**Crystals of space group P2_1/c that contain oxygen: density, band gap and mean nearest-neighbour distance**

Calculated with PBEsol in VASP, the density, band gap and mean nearest-neighbour distance of 15 crystals of space group P2_1/c that contain oxygen are summarized in the following table. Only the mean atomic mass is derived from the formula, not from the calculations.

| crystal | mean atomic mass (u) | density (g/cm³) | band gap (eV) | mean nearest-neighbour distance (Å) |
|---|---|---|---|---|
| HfNbO4 | 56 | 7.7 | 0.0 | 2.038 |
| WMoO4 | 57 | 8.7 | 0.0 | 1.964 |
| TiWO4 | 49 | 7.6 | 0.0 | 1.973 |
| TaNbO4 | 56 | 8.0 | 0.0 | 2.010 |
| TcO2 | 43 | 6.9 | 0.0 | 1.941 |
| NaNiO2 | 28 | 4.8 | 0.0 | 2.001 |
| WO2 | 72 | 12.0 | 0.0 | 2.028 |
| VTeO4 | 40 | 5.5 | 0.1 | 1.865 |
| K2Cd2O3 | 50 | 4.6 | 0.6 | 2.309 |
| HfTiO4 | 48 | 7.1 | 2.2 | 1.968 |
| TiSe2O6 | 34 | 4.0 | 2.5 | 1.740 |
| ZrSiO4 | 31 | 5.1 | 2.6 | 1.825 |
| CaMg2WO6 | 37 | 5.3 | 3.0 | 1.971 |
| LaLuAl2O6 | 46 | 6.1 | 3.3 | 1.863 |
| K2CO3 | 23 | 2.4 | 3.8 | 1.771 |

Across the table, density and band gap broadly move in opposite directions. Exceptions do occur. HfTiO4 has a higher density than NaNiO2 (7.1 g/cm³ against 4.8 g/cm³), yet its band gap is larger (2.2 eV against 0.0 eV). With PBEsol, calculated band gaps usually fall below the measured values.